Computed formation energy, minimum optical phonon frequency and shear modulus for crystals of space group C2/c

This table lists 11 crystals of space group C2/c with their formation energy, minimum optical phonon frequency and shear modulus. All values were calculated with PBEsol in the unnamed code.

```
crystal    formation energy (eV/atom)  min. optical phonon at Γ (cm⁻¹)  shear modulus (GPa)
Ge3TeSe2                      -0.1723                              -86                 44.5
Ag2AsO3F                      -0.8756                               21                  8.4
Sr3Si2Sb4                     -0.6130                               32                 22.1
LaNbS4                        -1.4201                               66                 27.3
Sr3Si2P4                      -0.9039                               67                 33.9
SrCoGe2O6                     -1.8134                               74                 42.9
SbO2                          -1.4125                               82                 63.2
LuBiO4                        -2.0530                               86                 57.6
Co5B2                         -0.2332                              110                 99.2
Fe5B2                         -0.2722                              126                112.4
YNbO4                         -3.2509                              134                 67.5
```

Sorting by shear modulus brings out a trend: the minimum optical phonon frequency is mostly higher where the shear modulus is higher, even if not in every case. For Ge3TeSe2 and LaNbS4 the tendency is reversed: shear modulus 44.5 GPa against 27.3 GPa, minimum optical phonon frequency -86 cm⁻¹ against 66 cm⁻¹, so Ge3TeSe2 has the higher shear modulus but the lower minimum optical phonon frequency. Imaginary phonon frequencies are listed as negative numbers in this table. Any such entry shows that the structure is unstable as given.